Computed values: Debye temperature and shear modulus of crystals that contain magnesium

In this example, SevenNet 0.13.0 and SevenNet-l3i5 were used to calculate the Debye temperature and shear modulus for 20 crystals that contain magnesium, and the results are collected in the table below.

| crystal | elastic Debye temperature (K) | shear modulus (GPa) |
|---|---|---|
| LiMg2Au (P-3m1) | 159.0 | 8.8 |
| Mg14SiPb (Amm2) | 221.5 | 9.1 |
| MgGeAs2 (Pna2_1) | 234.6 | 17.0 |
| MgNi2Sn (Heusler) | 238.3 | 22.0 |
| MgS2 (R-3m) | 265.3 | 11.0 |
| MgSiAs2 (Pna2_1) | 274.7 | 19.6 |
| MgZnAl4Se8 (F-43m) | 292.3 | 26.8 |
| Mg2TeS (P4/mmm) | 332.8 | 31.0 |
| MgTeH2O5 (C2/c) | 357.6 | 21.8 |
| Mg2PbO4 (spinel) | 391.6 | 45.2 |
| Mg2Zn3CdO6 (R3) | 394.2 | 36.9 |
| MgZn5O6 (Cm) | 411.2 | 40.3 |
| MgRuO3 (R-3) | 444.8 | 45.8 |
| Mg2GaIn3O8 (R-3m) | 463.0 | 58.1 |
| MgZn4O5 (R-3m) | 500.7 | 63.2 |
| KMgF3 (cubic perovskite) | 526.4 | 43.0 |
| NaMgF3 (cubic perovskite) | 548.3 | 41.3 |
| MgZnO2 (R-3m) | 558.7 | 66.0 |
| Mg2ZnSiO5 (Cmme) | 616.7 | 63.6 |
| MgSc2ZnAl2O8 (Imm2) | 666.9 | 77.7 |

A quick scan shows that the Debye temperature ranges from 159.0 K for LiMg2Au up to 666.9 K for MgSc2ZnAl2O8. Next, compare shear modulus and Debye temperature. In this table, a higher shear modulus usually goes along with a higher Debye temperature. Exceptions do occur, such as MgRuO3 compared with NaMgF3. With 45.8 GPa against 41.3 GPa, MgRuO3 has the higher shear modulus, but its Debye temperature (444.8 K) is lower than that of NaMgF3 (548.3 K). A second exception appears when we compare MgNi2Sn with MgSiAs2. Of the two, MgNi2Sn has the higher shear modulus (22.0 GPa against 19.6 GPa), yet its Debye temperature is lower than that of MgSiAs2 (238.3 K against 274.7 K).